## Crystals that contain gallium: band gap and effective electron mass

The band gap and effective electron mass given here for 6 crystals that contain gallium are computed values. They come from revTPSS calculations carried out with VASP. Before these calculations, all structures had been relaxed with PBE. Unlike the other columns, the mean atomic mass is not computed. It is fixed by the composition.

```
crystal      structure  band gap (eV)  mean atomic mass (u)  electron mass (mₑ)
Al2GaInSb4          P1            0.4                 90.69               0.038
AlGa2In3P6          Pm            1.1                 58.06               0.098
AlGaCd3SnO8         Cm            0.6                 48.62               0.168
Al2GaBN4          P3m1            3.2                 23.82               0.292
GaBP2              R3m            0.4                 35.62               0.312
AlGa3P4            R3m            1.5                 45.01               0.395
```

The effective electron mass generally decreases with increasing mean atomic mass. This holds for most, though not necessarily all, of the crystals. Compare AlGa3P4 with Al2GaBN4. The mean atomic mass is 45.01 u for AlGa3P4 and 23.82 u for Al2GaBN4. The effective electron mass, however, is 0.395 mₑ for AlGa3P4 and 0.292 mₑ for Al2GaBN4, so that of AlGa3P4 is larger.